## The formation energy, volume per atom and effective electron mass of crystals of space group I4mm compared

The formation energy, volume per atom and effective electron mass of 7 crystals of space group I4mm were calculated with PBEsol in the unnamed code, and the results are collected in the following table. Unlike the other columns, the mean atomic mass needs no calculation of this kind, since it follows from the formula.

```
crystal         formation energy (eV/atom)  mean atomic mass (u)  volume per atom (Å³)  electron mass (mₑ)
BaMg3Nb2Al2O12                      -2.667                    32                  12.5                 0.5
Ba3SrZr2Hf2O12                      -3.390                    62                  14.4                 0.5
BaSr3Zr2Sn2O12                      -2.820                    51                  13.9                 0.3
YSc2In3N6                           -0.863                    51                  12.4                 0.3
Cs4Ca4SbAs2P                        -0.855                    83                  36.8                 0.2
Ba3SrZr2Pb2O12                      -2.551                    64                  15.0                 0.2
BaCa3Sb2O                           -1.684                    74                  27.5                 0.2
```

Broadly speaking, the crystals with a higher mean atomic mass are also those with a larger volume per atom, though the link is a tendency rather than a rule. YSc2In3N6 and BaMg3Nb2Al2O12 go against this tendency. YSc2In3N6 has the higher mean atomic mass (51 u against 32 u), yet its volume per atom is smaller: 12.4 Å³ against 12.5 Å³. Of all the crystals in the table, Cs4Ca4SbAs2P has the largest volume per atom, 36.8 Å³, and YSc2In3N6 the smallest, 12.4 Å³.